# Crystals of space group C2/m that contain nitrogen: mean nearest-neighbour distance and density

Calculations with SevenNet-l3i5 in SevenNet gave the mean nearest-neighbour distance and density of 16 crystals of space group C2/m that contain nitrogen, which are collected in this table. No calculation was needed for the mean atomic mass, which followed from the formula.

| crystal | mean atomic mass (u) | mean nearest-neighbour distance (Å) | density (g/cm³) |
|---|---|---|---|
| Y3InN4 | 54.7 | 2.418 | 6.29 |
| Y6AlGaN8 | 46.4 | 2.344 | 5.74 |
| Sc3In2N5 | 43.5 | 2.283 | 5.91 |
| Zr4HfN5 | 61.3 | 2.261 | 8.38 |
| Zr3HfN4 | 63.5 | 2.259 | 8.69 |
| Zr2Hf3N5 | 78.8 | 2.255 | 11.00 |
| Sc5AlN6 | 28.0 | 2.191 | 4.20 |
| Hf5N5O2 | 82.9 | 2.174 | 11.75 |
| HfW3Mo2N6 | 83.8 | 2.167 | 13.21 |
| ScGaN2 | 35.7 | 2.164 | 5.50 |
| Ti2TaNb2N5 | 53.3 | 2.138 | 8.50 |
| Hf4Cr3N7 | 69.1 | 2.124 | 10.80 |
| ZrTi6N7 | 34.0 | 2.108 | 5.66 |
| Al3InN4 | 31.5 | 2.038 | 5.38 |
| Al5InN6 | 27.8 | 2.005 | 5.00 |
| La4B2N5 | 58.8 | 1.952 | 6.50 |

The highest density in the table, 13.21 g/cm³, was found for HfW3Mo2N6. The lowest, 4.20 g/cm³, was found for Sc5AlN6. In most cases, a higher mean atomic mass went with a higher density.

La4B2N5 and Ti2TaNb2N5 went against this. With a mean atomic mass of 58.8 u, La4B2N5 exceeded Ti2TaNb2N5, at 53.3 u, yet the density of La4B2N5 was 6.50 g/cm³ and thus lower than the 8.50 g/cm³ of Ti2TaNb2N5. Compared with Ti2TaNb2N5, La4B2N5 had heavier atoms but a larger volume per atom (15.03 Å³ against 10.41 Å³), and this made it the less dense of the two. The 6 crystals that contain hafnium had a mean density of 10.64 g/cm³, the others one of 5.87 g/cm³.